### Status of the gap between filled and empty levels and defect formation energy calculations for point defects in crystals that contain sulfur

I have now computed gap between filled and empty levels and defect formation energy for 13 point defects in crystals that contain sulfur with PBE+D3(BJ), running Quantum ESPRESSO, and the results are collected in the following table.

| crystal | crystal structure | defect | gap between filled and empty levels (eV) | defect formation energy (eV) |
|---|---|---|---|---|
| GeS2 | P4_2/nmc | O interstitial, cell of 25 atoms | 0.97 | −0.315 |
| Ga4SeS3 | P3m1 | S vacancy (site 2 of 3), cell of 31 atoms | 0.53 | 3.228 |
| SnSeS | P3m1 | S vacancy (site 1 of 3), cell of 35 atoms | 0.48 | 1.680 |
| Sn4SeS7 | Pm | S vacancy (site 7 of 7), cell of 23 atoms | 0.42 | 1.683 |
| SnS2 | CdI2 type | Sn vacancy, −1.2% biaxial strain in the (0001) plane, cell of 26 atoms | 0.33 | 2.874 |
| Sn2Se3S | C2/m | Se vacancy (site 3 of 3), cell of 23 atoms | 0.18 | 1.333 |
| Sb2TeSeS | R3m | Te interstitial, cell of 36 atoms | 0.15 | 2.004 |
| Ga8Se7S | P1 | H interstitial, cell of 33 atoms | 0.00 | 1.423 |
| In4TeSe2S | P3m1 | In vacancy (site 3 of 4), cell of 31 atoms | 0.00 | 2.609 |
| Sb2SeSI2 | Pmn2_1 | H interstitial, cell of 25 atoms | 0.00 | 1.146 |
| InS | P-6m2 | In vacancy (site 1 of 2), cell of 31 atoms | 0.00 | 2.801 |
| Sb2S3 | R-3m | Sb vacancy, +1.5% biaxial strain in the (0001) plane, cell of 34 atoms | 0.00 | 1.187 |
| Ga3InSe3S | P3m1 | In interstitial, cell of 33 atoms | 0.00 | 1.701 |

I see no clear relation between defect formation energy and gap between filled and empty levels in this table. Among these results, the O interstitial in GeS2 has the lowest defect formation energy (−0.315 eV) and the S vacancy in Ga4SeS3 the highest defect formation energy (3.228 eV). The defects are neutral, and their energies are for atoms exchanged with the pure elements.